Using VASP, rev-vdW-DF2 calculations were carried out for 11 crystals of two elements. The table holds their calculated volume per atom and Fermi velocity. The mean atomic mass in the table was not a calculated result but followed from the formula.

| crystal | structure | mean atomic mass (u) | volume per atom (Å³) | mean Fermi velocity (×10⁵ m/s) |
|---|---|---|---|---|
| YCl | CsCl type | 62 | 20.33 | 7.44 |
| SnS | NiAs type | 75 | 24.87 | 5.54 |
| MgSc | CsCl type | 35 | 22.78 | 3.10 |
| MgSe2 | CdI2 type | 61 | 22.52 | 3.92 |
| MnTe2 | CdI2 type | 103 | 25.10 | 3.83 |
| BiI | CsCl type | 168 | 32.35 | 7.46 |
| CuW | CsCl type | 124 | 13.78 | 4.05 |
| FeTe | P4/nmm | 92 | 21.13 | 2.89 |
| HfSi2 | I4/mmm | 78 | 16.06 | 5.40 |
| PdBi2 | I4/mmm | 175 | 24.81 | 8.59 |
| AlCu | P4/nmm | 45 | 13.63 | 9.16 |

The highest Fermi velocity in the table belonged to AlCu (9.16 ×10⁵ m/s), the lowest to FeTe (2.89 ×10⁵ m/s). Across the entries, the mean atomic mass and the Fermi velocity varied without a clear pattern between them. YCl and MgSe2 had nearly the same mean atomic mass (62 u and 61 u) but clearly different Fermi velocities (7.44 ×10⁵ m/s and 3.92 ×10⁵ m/s).